Data on crystals of two elements: densities of states near the Fermi level

Calculations with LDA in CP2K 2026.2 provided the densities of states near the Fermi level for the 15 crystals of two elements in the following table. Structural relaxation preceded the calculations and was done with r2SCAN. No calculation is needed for the mean atomic mass, which is determined by the formula.

```
crystal,mean atomic mass (u),DOS within 0.2 eV of the Fermi level (states/eV per atom)
VO2 (rutile),27.65,0.53
Al2Cu (I4/mcm),39.17,0.34
V5Al (Cmmm),46.95,1.02
V5Si (Cmmm),47.13,1.00
MgZn2 (C2/c),51.69,0.25
LaC2 (I4/mmm),54.31,0.31
Ge3C (C2/m),57.48,0.06
AlAg (Pm),67.43,0.28
Ni3Mo (Pmmn),68.01,0.79
Y3O (P6_322),70.68,1.30
Zr3O (R-3c),72.42,0.45
MoAs2 (C2/m),81.93,0.37
Zr2Cu (I4/mmm),82.00,0.64
KHg2 (Imma),146.76,0.51
La2Tl (P6_3/mmc),160.73,1.63
```

Of all entries, La2Tl has the highest density of states near the Fermi level (1.63 states/eV per atom) and Ge3C the lowest (0.06 states/eV per atom). Sorting the entries by mean atomic mass gives no recognizable pattern in the density of states near the Fermi level.